### Table of work function and density of states near the Fermi level for films with (10-10) faces

The table below lists work function and density of states near the Fermi level for 15 films with (10-10) faces. All values were calculated at the PBE level with Quantum ESPRESSO. Structures were taken from a prior relaxation with PBEsol.

| crystal | crystal structure | film | work function (eV) | DOS within 0.2 eV of the Fermi level (states/eV per atom) |
|---|---|---|---|---|
| SiC(10-10) | NiAs type | 12.4 Å | 5.9 | 0.369 |
| Ni3P2Te4(10-10) | – | 10 Å, P at the surface | 4.9 | 0.497 |
| LiTiS2(10-10) | P-3m1 | 8.8 Å | 4.7 | 0.434 |
| NiTe2(10-10) | – | 10 Å, Te at the surface | 4.7 | 0.544 |
| VMoN2(10-10) | P-3m1 | 4.8 Å | 4.6 | 0.532 |
| AgAu2Sn(10-10) | – | 8 Å, Ag at the surface | 4.4 | 0.411 |
| IrSn(10-10) | NiAs type | 6.9 Å | 4.4 | 0.475 |
| TaN(10-10) | – | 8 Å, Ta at the surface | 4.3 | 0.375 |
| Ti4GaTl(10-10) | – | 8 Å, Tl at the surface | 4.1 | 1.321 |
| ZrTaN2(10-10) | P-3m1 | 10.4 Å | 4.0 | 0.466 |
| HfN(10-10) | NiAs type | 10.8 Å | 3.8 | 0.370 |
| ZrN(10-10) | NiAs type | 5.5 Å | 3.8 | 0.234 |
| Zr2NbN3(10-10) | P-3m1 | 11.0 Å | 3.8 | 0.456 |
| YSc2N3(10-10) | P-3m1 | 11.3 Å | 3.6 | 0.315 |
| ZrTi2(10-10) | P6/mmm | 16.1 Å | 3.5 | 1.333 |

In this table the work function is largest for SiC(10-10) and smallest for ZrTi2(10-10), with values of 5.9 eV and 3.5 eV. Sorting the crystals by density of states near the Fermi level gives no systematic ordering of the work function. The density of states near the Fermi level of SiC(10-10) (0.369 states/eV per atom) is close to that of TaN(10-10) (0.375 states/eV per atom), while their work functions differ markedly: 5.9 eV against 4.3 eV. For the 4 crystals in the table that contain zirconium, the work function averages 3.8 eV. The remaining crystals average 4.5 eV.